VASP was used with rSCAN to calculate the band gaps of the 11 crystals that contain bismuth tabulated below. Geometry relaxation was done separately with PBE+D3(BJ), and the resulting structures were used as they stood. Please note that the mean atomic mass is fixed by the formula alone and is not one of the calculated quantities.

```
crystal      structure  band gap (eV)  mean atomic mass (u)
BiSb3Te5Se          Cm          0.148                129.12
GeSnBi4Te8          Cm          0.190                146.29
Bi2Te3            R-3m          0.438                160.15
Bi4Te4SeS         C2/m          0.292                145.74
AlPd3Bi2Br2      I-4m2          0.000                115.50
BiSb3Te4Se2         Pm          0.327                124.26
BiBr3            P-31m          2.920                112.17
AlPd3Bi2I2       I-4m2          0.000                127.25
BiSb3Te2Se4        R3m          0.340                114.53
MnBi2Te4          R-3m          0.555                140.47
ScIn2BiP2        P-6m2          0.000                 90.92
```

Sorting by mean atomic mass does not bring the values of band gap into any recognisable order.

Whether each of these crystals can be made is not shown by the calculations, and some of them exist only on paper.